# Table of density of states near the Fermi level, degree of spin polarisation near the Fermi level and maximum atomic spin moment for crystals that contain ruthenium

This section reports density of states near the Fermi level, degree of spin polarisation near the Fermi level and maximum atomic spin moment of 9 crystals that contain ruthenium, computed with r2SCAN in VASP 6.6.1. Unlike the other columns, the mean atomic mass is obtained from the formula and not computed.

| crystal | DOS within 0.2 eV of the Fermi level (states/eV per atom) | mean atomic mass (u) | degree of spin polarisation (%) | max. spin moment of an atom (μB) |
|---|---|---|---|---|
| HfRu3 (Cu3Au type) | 1.04 | 120.42 | 2.50 | 0.1 |
| Co2NiRu3 (P-3m1) | 1.00 | 79.96 | 22.14 | 2.0 |
| CoRu2Sn (Heusler) | 0.77 | 94.95 | 59.69 | 2.4 |
| CoRuSiGe (Pmn2_1) | 0.45 | 65.18 | 59.38 | 1.0 |
| La2InRuO6 (I4/m) | 0.44 | 58.97 | 100.00 | 0.8 |
| MnRuSn4 (I422) | 0.43 | 105.14 | 25.14 | 3.5 |
| Sr2HfRuO6 (I4/m) | 0.29 | 55.08 | 100.00 | 1.4 |
| SrRu2PbO6 (I-42m) | 0.28 | 59.30 | 77.74 | 1.4 |
| Ba2RuSnO6 (P4/mmm) | 0.19 | 59.04 | 79.61 | 1.5 |

The degree of spin polarisation near the Fermi level of CoRu2Sn (59.69 %) is close to that of CoRuSiGe (59.38 %), while their mean atomic masses differ markedly: 94.95 u against 65.18 u. In general, the mean atomic mass is lower where the degree of spin polarisation near the Fermi level is higher. The relation is a tendency, not a rule. CoRu2Sn and Co2NiRu3 do not follow this tendency. CoRu2Sn has the higher degree of spin polarisation near the Fermi level (59.69 % against 22.14 %), but its mean atomic mass (94.95 u) is higher than that of Co2NiRu3 (79.96 u). Splitting the table by whether the crystals contain oxygen gives mean degrees of spin polarisation near the Fermi level of 89.34 % for those 4 crystals and 33.77 % for the others.